The table below lists the density and mean nearest-neighbour distance of 12 crystals of space group R3m that contain palladium, calculated with EAM in LAMMPS 22 Jul 2025. The mean atomic mass requires no calculation of the crystal, as it is fixed by the chemical formula.

```
crystal	mean atomic mass (u)	density (g/cm³)	mean nearest-neighbour distance (Å)
NiPd2Pt	117	13.8	2.6352
Co3Ni4Pd8Pt	91	11.3	2.6032
CoNiPd2	83	10.4	2.5992
CoNi2Pd2	78	10.1	2.5798
FeCo2Pd2	77	10.0	2.5581
Ni4PdPt2	104	13.5	2.5550
Fe2CoPd	69	9.2	2.5476
Fe2Co2Pd	67	9.1	2.5324
FeCoNiPd	70	9.4	2.5267
FeNi2Pd	70	9.5	2.5232
CoNi2Pd	71	9.7	2.5127
Fe4CoNiPd2	69	9.3	2.4765
```

The largest mean nearest-neighbour distance in the table belongs to NiPd2Pt (2.6352 Å), the smallest to Fe4CoNiPd2 (2.4765 Å). A larger mean nearest-neighbour distance mostly goes together with a higher mean atomic mass in this table. Not every pair follows the trend, however. Fe2CoPd has a larger mean nearest-neighbour distance than CoNi2Pd, with 2.5476 Å compared with 2.5127 Å, but its mean atomic mass of 69 u is lower than the 71 u of CoNi2Pd. FeCo2Pd2 and Ni4PdPt2 differ little in mean nearest-neighbour distance, with 2.5581 Å and 2.5550 Å respectively, but considerably in mean atomic mass, with 77 u and 104 u.